The following table gives calculated density of states near the Fermi level, outward shift of the neighbours and defect formation energy for 7 point defects in crystals that contain carbon. The calculations used PBEsol as implemented in VASP.

```
crystal  crystal structure                                            defect  DOS within 0.4 eV of the Fermi level (states/eV per atom)  mean outward shift of neighbours (Å)  defect formation energy (eV)
Si7C                  Amm2                Si-on-C antisite, cell of 32 atoms                                                       0.11                                  0.32                          -0.1
SiC                   Imm2  Si-on-C antisite (site 1 of 3), cell of 30 atoms                                                       0.20                                  0.30                           2.6
Si2GeC3                 Cm        Si vacancy (site 3 of 4), cell of 35 atoms                                                       0.24                                  0.07                           1.7
NbSi2C3               P3m1  C-on-Si antisite (site 1 of 2), cell of 24 atoms                                                       0.29                                 -0.23                           3.7
HfTiCO                 R3m               Ti-on-Hf antisite, cell of 28 atoms                                                       0.37                                 -0.03                           0.0
LaCo2C2             I4/mmm                      La vacancy, cell of 24 atoms                                                       0.38                                 -0.06                           2.2
TaW2C3               P-6m2                Ta-on-W antisite, cell of 24 atoms                                                       0.43                                  0.03                           0.1
```

- The outward shift of the neighbours ranges from -0.23 Å for the C-on-Si antisite in NbSi2C3 to 0.32 Å for the Si-on-C antisite in Si7C.
- As the outward shift of the neighbours increases, the density of states near the Fermi level tends to decrease.
- Take the Ta-on-W antisite in TaW2C3 and the C-on-Si antisite in NbSi2C3. The outward shift of the neighbours of the Ta-on-W antisite in TaW2C3 is larger, 0.03 Å against -0.23 Å, but its density of states near the Fermi level, 0.43 states/eV per atom, is higher than that of the C-on-Si antisite in NbSi2C3, 0.29 states/eV per atom.

The defects are neutral, and their energies refer to atoms exchanged with the pure elements.